Below are 12 crystals that contain niobium. The density of states near the Fermi level, density and mean nearest-neighbour distance in the table come from PBE calculations run in CP2K 2026.2.

```
crystal            DOS within 0.2 eV of the Fermi level (states/eV per atom)  density (g/cm³)  mean nearest-neighbour distance (Å)
NbAl2 (fluorite)                                                       1.105              4.0                                2.709
TaNbGa6 (C2/m)                                                         0.182              8.9                                2.708
TiNbGa6 (C2/m)                                                         0.282              7.2                                2.690
Zr2TiNbSi4 (Pmm2)                                                      0.573              5.4                                2.682
TaNbCo6 (P4/mmm)                                                       0.989             10.8                                2.568
NbWCN (P4/mmm)                                                         0.559             11.8                                2.185
TiTa2NbN4 (P2/m)                                                       0.435             11.1                                2.168
Ti2NbCN2 (Immm)                                                        0.379              6.2                                2.151
SrLiNb2O6 (Cmmm)                                                       0.186              4.9                                2.138
NbCr2WN2 (P4mm)                                                        0.399             10.3                                2.068
NbO2 (P4_2/mnm)                                                        0.536              5.7                                2.036
NbN (wurtzite)                                                         0.309              6.7                                1.986
```

NbAl2 has the highest density of states near the Fermi level in the table at 1.105 states/eV per atom, and TaNbGa6 the lowest density of states near the Fermi level at 0.182 states/eV per atom. Sorting by mean nearest-neighbour distance does not put the density of states near the Fermi level in any recognizable order. TaNbGa6 and Zr2TiNbSi4 have nearly the same mean nearest-neighbour distance (2.708 Å and 2.682 Å), but clearly different densities of states near the Fermi level: 0.182 states/eV per atom and 0.573 states/eV per atom. The calculations do not settle whether each of these crystals can be made. Some are paper structures only.